## Calculated elastic constant C44, volume per atom and Young's modulus of elemental crystals

We calculated the elastic constant C44, volume per atom and Young's modulus of 6 elemental crystals with r2SCAN. The runs were done in VASP 6.6.1. The table shows the results.

```
crystal  structure  C44 (GPa)  volume per atom (Å³)  Young's modulus (GPa)
Tc             fcc     179.06                 14.24                 371.25
Pd        P6_3/mmc      29.71                 15.00                  72.82
As             bcc      27.54                 18.70                  84.42
Zr          P6/mmm      41.51                 23.14                 130.84
Y              fcc      27.08                 33.17                  45.39
Te          P3_221      24.14                 36.14                  27.86
```

The elastic constant C44 and the volume per atom tend to move in opposite directions. A higher elastic constant C44 mostly goes with a smaller volume per atom. Compare Zr and Pd. Zr has a higher elastic constant C44, 41.51 GPa against 29.71 GPa. Yet its volume per atom is larger, 23.14 Å³ against 15.00 Å³. The volume per atom is largest for Te (36.14 Å³) and smallest for Tc (14.24 Å³). For As, the elastic constant C44 is 27.54 GPa and the volume per atom is 18.70 Å³. For Y, they are 27.08 GPa and 33.17 Å³. So the elastic constant C44 matches closely, but the volume per atom clearly differs.